## Energy above the bulk, band gap, layer spacing and mean nearest-neighbour distance of sheets that contain cobalt

Here are 6 sheets that contain cobalt with their energy above the bulk, band gap, layer spacing and mean nearest-neighbour distance. Every value comes from an rVV10 calculation in the unnamed code.

```
crystal,form,energy above the bulk (J/m²),band gap (eV),layer spacing (Å),mean nearest-neighbour distance (Å)
CoSBr,2 layers,0.39,0.00,7.86,2.32
CrCoS2Br2,2 layers,0.35,0.00,7.90,2.38
CoPd5I2,2 layers,0.53,0.00,10.18,2.75
CoC2S2N2,3 layers,0.32,0.00,5.72,1.41
CoCl2,4 layers,0.29,0.51,5.70,2.45
CoMoTeO6,2 layers,0.59,0.67,8.88,1.88
```

Sort by energy above the bulk and the layer spacing mostly climbs along, though a few crystals step out of line. CoSBr breaks this: its energy above the bulk is higher than that of CrCoS2Br2, 0.39 J/m² against 0.35 J/m², yet its layer spacing is smaller, 7.86 Å against 7.90 Å. Split the table: the 3 crystals that contain sulfur average 0.35 J/m² in energy above the bulk, the remaining ones 0.47 J/m².